The table below lists the density, formation energy and volume per atom of 15 crystals of four elements, calculated with PBEsol in VASP 6.6.1. The mean atomic mass follows from the formula of each crystal, so it is not a calculated result.

```
crystal             mean atomic mass (u)  density (g/cm³)  formation energy (eV/atom)  volume per atom (Å³)
Cd2HgTe2Se (Imm2)                  126.6            6.497                       -0.33                 32.36
AlSbAsP (Pmn2_1)                    63.7            4.302                       -0.05                 24.57
CaHgSeO (P3m1)                      83.9            6.023                       -1.37                 23.13
Ca2MgCuPd (Imm2)                    54.9            4.129                       -0.36                 22.07
AlInAsN (R3m)                       57.7            5.194                       -0.27                 18.44
MgCd2Cu3P4 (P-42m)                  56.4            5.194                        0.01                 18.02
In5BP3N3 (Cm)                       60.0            5.547                        0.17                 17.96
Ba3SrNb2O9 (P-3m1)                  55.3            5.918                       -3.00                 15.51
Ni4Pt3RuSi8 (Pm)                    71.6            8.960                       -0.65                 13.27
LiNb4O5F (P4/mmm)                   43.4            5.699                       -2.34                 12.65
ErYV2O8 (I-4)                       40.5            5.818                       -3.04                 11.56
V2SiS2N2 (P-6m2)                    31.7            4.643                       -1.00                 11.35
ZrHf2TiN4 (C2/m)                    69.0           10.401                       -1.95                 11.02
MgTi4CoO8 (F-43m)                   28.8            4.521                       -2.68                 10.56
YTiAl2O6 (P4/mmm)                   28.7            4.956                       -2.85                  9.61
```

If you compare the volume per atom and the mean atomic mass column, you will see that a larger volume per atom mostly goes with a higher mean atomic mass. Ca2MgCuPd and ZrHf2TiN4 go against this tendency. The volume per atom is 22.07 Å³ for Ca2MgCuPd and 11.02 Å³ for ZrHf2TiN4, so it is larger for Ca2MgCuPd, but the mean atomic mass of Ca2MgCuPd is lower: 54.9 u compared with 69.0 u.

Comparing AlInAsN with Ni4Pt3RuSi8 gives another case of this kind. Of the two, AlInAsN has the larger volume per atom (18.44 Å³, compared with 13.27 Å³), yet its mean atomic mass (57.7 u) is lower than that of Ni4Pt3RuSi8 (71.6 u). Among the crystals in the table, 3 contain titanium. Their mean volume per atom is 10.40 Å³, compared with 18.41 Å³ for all others. The volume per atom ranges from 9.61 Å³ for YTiAl2O6 to 32.36 Å³ for Cd2HgTe2Se.